### Films that contain oxygen, with calculated band gap and net spin moment per atom

GPAW was used to calculate the band gap and net spin moment per atom of 7 films that contain oxygen with PBE+U, and the results were entered in the table. The crystal structures had been relaxed beforehand with PBEsol.

| crystal | crystal structure | film | band gap (eV) | net moment per atom (μB) |
|---|---|---|---|---|
| Fe2O3(0001) | R-3c | 8.8 Å | 0.00 | 1.8 |
| CoO(001) | rock salt | 12.5 Å | 0.00 | 1.5 |
| FeCoSnO3(001) | – | 13 Å, Sn at the surface | 0.00 | 1.2 |
| MnO(001) | rock salt | 10.8 Å | 0.00 | 2.5 |
| VO2(001) | rutile | 7.0 Å | 0.59 | 0.3 |
| NbVO4(110) | I4_1md | 4.7 Å | 1.65 | 0.3 |
| MnWO4(001) | P2/c | 10.0 Å | 1.93 | 0.8 |

The crystals with the larger band gap generally had the smaller net spin moment per atom. Compared with VO2(001), MnWO4(001) had a larger band gap, 1.93 eV against 0.59 eV, but a larger net spin moment per atom, 0.8 μB against 0.3 μB, contrary to the tendency.